Oxygen vacancies in crystals that contain oxygen: computed outward shift of the neighbours and maximum shift of a host atom

Below you find the outward shift of the neighbours and maximum shift of a host atom for 11 oxygen vacancies in crystals that contain oxygen. The numbers are calculated values. We used PET-OMat-S in UPET.

<table>
<tr><th>crystal</th><th>crystal structure</th><th>defect</th><th>mean outward shift of neighbours (Å)</th><th>max. shift of a host atom (Å)</th></tr>
<tr><td>Ti3VO8</td><td>Cm</td><td>O vacancy (site 7 of 8), cell of 35 atoms</td><td>0.16</td><td>0.41</td></tr>
<tr><td>SrCrO3</td><td>cubic perovskite</td><td>O vacancy, cell of 39 atoms</td><td>0.15</td><td>0.40</td></tr>
<tr><td>MgSiAs2O8</td><td>Amm2</td><td>O vacancy (site 3 of 4), cell of 23 atoms</td><td>−0.03</td><td>0.60</td></tr>
<tr><td>CoPt3O6</td><td>Cmmm</td><td>O vacancy (4-fold site), cell of 29 atoms</td><td>−0.02</td><td>0.19</td></tr>
<tr><td>GeSnO4</td><td>Pmn2_1</td><td>O vacancy (next to 3 Sn), cell of 23 atoms</td><td>−0.04</td><td>0.12</td></tr>
<tr><td>Na6WSnO8</td><td>P2</td><td>O vacancy (site 4 of 4), cell of 31 atoms</td><td>0.07</td><td>0.41</td></tr>
<tr><td>SiO2</td><td>Fddd</td><td>O vacancy (site 2 of 2), cell of 35 atoms</td><td>−0.27</td><td>0.28</td></tr>
<tr><td>ReWO6</td><td>P4/mmm</td><td>O vacancy (next to 2 W), cell of 31 atoms</td><td>0.04</td><td>0.14</td></tr>
<tr><td>TaNbAs2O10</td><td>Pm</td><td>O vacancy (site 1 of 10), cell of 27 atoms</td><td>0.23</td><td>1.67</td></tr>
<tr><td>Ba3Ta2NiO9</td><td>P-3m1</td><td>O vacancy (next to 2 Ta), cell of 29 atoms</td><td>0.08</td><td>0.09</td></tr>
<tr><td>GaInCu2O4</td><td>P2/m</td><td>O vacancy (next to 1 Cu, 1 Ga and 2 In), cell of 31 atoms</td><td>−0.15</td><td>0.44</td></tr>
</table>

There is no clear link between the outward shift of the neighbours and the maximum shift of a host atom here. The maximum shift of a host atom spans a range from 0.09 Å for the O vacancy in Ba3Ta2NiO9 to 1.67 Å for the O vacancy in TaNbAs2O10.